## Results for point defects in crystals that contain tellurium: gap between filled and empty levels and defect formation energy

This table lists the gap between filled and empty levels and defect formation energy of 12 point defects in crystals that contain tellurium, as calculated with PBE in CP2K 2026.2.

```
crystal     crystal structure                                                                               defect  gap between filled and empty levels (eV)  defect formation energy (eV)
Cd6TeSe2S3               P3m1                                     Se-on-S antisite (site 2 of 3), cell of 36 atoms                                      0.00                          0.04
BaTiTe2H2                Pmm2  H vacancy (1-fold site), +0.75% biaxial strain in the (100) plane, cell of 23 atoms                                      0.16                          0.19
GaInTeSe                    –                                           Te-on-Se antisite, sheet, cell of 36 atoms                                      1.54                          0.42
Cd4TeSe2S                  Pm                                    Te-on-Se antisite (site 1 of 2), cell of 32 atoms                                      0.27                          0.52
Zn4Te2SeS                  Cm                                                   Te-on-S antisite, cell of 32 atoms                                      1.03                          0.74
InBi2SbTe6                  –                                    Te vacancy (site 5 of 6), sheet, cell of 19 atoms                                      0.00                          1.07
SbAsTe2S                    –                                                  Sb vacancy, sheet, cell of 34 atoms                                      0.00                          1.27
GeBiSbTe4                   –                                                  Ge vacancy, sheet, cell of 27 atoms                                      0.00                          1.61
TiTeS                       –                                           Ti-on-Te antisite, sheet, cell of 36 atoms                                      0.02                          2.76
CsLaZnTe3                Cmcm                                                         Cs vacancy, cell of 35 atoms                                      0.00                          2.99
CdTe              zinc blende                                                    Te interstitial, cell of 33 atoms                                      0.31                          3.00
Zn5TeSeS3                 R3m                                            S vacancy (site 3 of 3), cell of 29 atoms                                      0.11                          3.48
```

In these data, defect formation energy and gap between filled and empty levels do not appear to be related in any clear way. The 5 crystals that contain selenium have a mean gap between filled and empty levels of 0.59 eV, the others one of 0.07 eV.

The defects are neutral, and their energies are for atoms exchanged with the pure elements.